The following table contains the minimum direct gaps of 9 crystals of four elements. These values were obtained by calculation with TPSS, run in VASP. The structures used here had previously been relaxed with PBEsol. No calculation was needed for the mean atomic mass, which was derived from the formula of each crystal.

| crystal | minimum direct gap (eV) | mean atomic mass (u) |
|---|---|---|
| YScTa2O8 (P2) | 4.348 | 51.98 |
| K3Mo2BrO7 (P6_3/mmc) | 3.302 | 38.55 |
| LaLuAl2O6 (Fm-3m) | 3.281 | 46.38 |
| HfZn2GeO6 (R3) | 3.085 | 47.79 |
| Sr2TaAlO6 (P4/mmm) | 1.779 | 47.92 |
| In8SiGeO16 (P-1) | 1.327 | 49.05 |
| Al2GaSb2As (Imm2) | 0.722 | 73.69 |
| Al3In2SbAs4 (R3m) | 0.549 | 73.20 |
| Zn4HgSe2S3 (Cm) | 0.426 | 71.62 |

The minimum direct gap and the mean atomic mass generally moved in opposite directions: a larger minimum direct gap mostly went with a lower mean atomic mass. One exception was YScTa2O8, whose minimum direct gap of 4.348 eV was larger than the 3.085 eV of HfZn2GeO6, while its mean atomic mass, 51.98 u, was higher than that of HfZn2GeO6, 47.79 u. The largest minimum direct gap in the table was that of YScTa2O8 (4.348 eV), and the smallest was that of Zn4HgSe2S3 (0.426 eV).